The table lists the static permittivity and refractive index of 7 crystals that contain lithium, calculated with PBE in VASP.

```
crystal      structure  static relative permittivity  long-wavelength refractive index
LiInO2        I4_1/amd                          26.0                              2.10
NaLiMg2V2O8       Amm2                          12.2                              1.86
LiBr         NiAs type                          14.2                              1.85
KLiSO4            P6_3                           5.9                              1.49
LiCNO              R3m                          11.1                              1.58
LiTi2SbO6           R3                          88.0                              2.55
Li8Ge2SO7           Pm                           9.9                              1.79
```

The static permittivity mostly follows the refractive index, being higher in crystals whose refractive index is higher. The tendency fails for NaLiMg2V2O8 compared with LiBr: refractive index 1.86 against 1.85, yet static permittivity 12.2 against 14.2, so its static permittivity is lower despite its higher refractive index.